Here are 14 crystals that contain indium. Their volume per atom, density and bulk modulus were calculated with PBEsol in VASP.

```
crystal            volume per atom (Å³)  density (g/cm³)  bulk modulus (GPa)
Ga5InN6 (P4/mmm)                  10.04             7.54              210.77
In2MoO6 (P-31m)                   11.82             6.58              196.14
Y2AlInN4 (P2/m)                   12.39             6.29              183.88
Y2Sc2InN5 (C2/m)                  12.74             5.90              182.93
YScInN3 (I4mm)                    12.78             6.30              178.01
Sc3Ga2InN6 (P3m1)                 13.44             4.87              213.14
Y2InN3 (I4/mmm)                   13.80             6.71              167.97
Nb6InCd (Pm-3)                    18.05             9.02              168.10
InAu2 (I4/mmm)                    18.71            15.05              114.63
In2Ir (P4/mmm)                    20.01            11.67              113.18
Mg4Al3In (R-3m)                   20.14             3.02               52.74
AlIn2BiAs2 (Cm)                   29.09             5.85               51.26
AlGaIn2Sb4 (I-4)                  31.62             5.34               47.80
LiInTe2 (P3m1)                    32.01             4.89               24.42
```

The highest bulk modulus belongs to Sc3Ga2InN6 (213.14 GPa) and the lowest to LiInTe2 (24.42 GPa). A larger volume per atom usually goes with a lower bulk modulus. An exception: Sc3Ga2InN6 has a larger volume per atom than Y2AlInN4 (13.44 Å³, 12.39 Å³), and still its bulk modulus is higher (213.14 GPa, 183.88 GPa). The bulk modulus averages 189.45 GPa over the 6 crystals that contain nitrogen and 96.03 GPa over the rest.